The table gives the band gaps calculated for 10 crystals that contain sodium. The calculations were performed with the unnamed plane-wave code at the PBE0 level. The structures used here were obtained from a preceding relaxation with PBE. The mean atomic mass is included for reference and is derived from the chemical formula rather than from the calculations.

```
crystal,mean atomic mass (u),band gap (eV)
NaCNO (R3m),16.25,6.6
Na2SiO3 (Cmc2_1),20.34,6.3
NaCa2LaTi4O12 (P-42m),31.28,4.1
NaLi3Nb2Sb2O12 (R3),33.26,4.8
Na3LiNb2Sb2O12 (R3),34.86,4.8
NaI3O8 (P-4),44.31,5.2
NaLaTi4Pb2O12 (P-42m),47.99,3.7
NaZr2BiO6 (Amm2),51.04,5.4
K3Na2Br5 (I4/mmm),56.28,5.9
Cs3Na2Br5 (I4/mmm),84.42,5.5
```

The smallest band gap is obtained for NaLaTi4Pb2O12, with 3.7 eV, and the largest for NaCNO, with 6.6 eV. For the crystals in the table, the band gap gives no clear indication of the mean atomic mass. For NaZr2BiO6 and Cs3Na2Br5, the band gap is practically identical, at 5.4 eV and 5.5 eV, whereas the mean atomic mass differs markedly, at 51.04 u and 84.42 u. These calculations do not reveal whether each of the crystals can be produced. Several of them have so far been described only on paper.